### Change in volume per atom and distance to the site's neighbours calculated for manganese-doped crystals

UPET calculations at the PET-OMat-S level were carried out for 8 manganese-doped crystals, and the resulting change in volume per atom and distance to the site's neighbours are tabulated below.

| crystal | crystal structure | defect | change in volume (%) | mean distance to neighbours (Å) |
|---|---|---|---|---|
| Tc | fcc | Mn-doped, cell of 27 atoms | -0.77 | 2.713 |
| Ti3Al8W | Amm2 | Mn-doped, cell of 36 atoms | -0.75 | 2.794 |
| FeNi | P4/mmm | Mn-doped, cell of 32 atoms | 0.37 | 2.529 |
| Co | hcp | Mn-doped, cell of 36 atoms | 0.39 | 2.504 |
| WSi2 | I4/mmm | Mn-doped, cell of 27 atoms | 0.46 | 2.629 |
| ZrCo2Si2 | I4/mmm | Mn-doped, cell of 25 atoms | 0.59 | 2.262 |
| Co3Ni3Pt2 | Pmmm | Mn-doped, cell of 32 atoms | 0.59 | 2.614 |
| Li2TaNbO6 | R3 | Mn-doped, cell of 40 atoms | 1.07 | 2.218 |

The largest distance to the site's neighbours in the table is found for Mn-doped Ti3Al8W (2.794 Å), the smallest for Mn-doped Li2TaNbO6 (2.218 Å). The distance to the site's neighbours is mostly smaller where the change in volume per atom is larger. An exception is formed by Mn-doped WSi2 and Mn-doped FeNi: the change in volume per atom of Mn-doped WSi2 (0.46 %) is larger than that of Mn-doped FeNi (0.37 %), yet its distance to the site's neighbours (2.629 Å) is larger than that of Mn-doped FeNi (2.529 Å).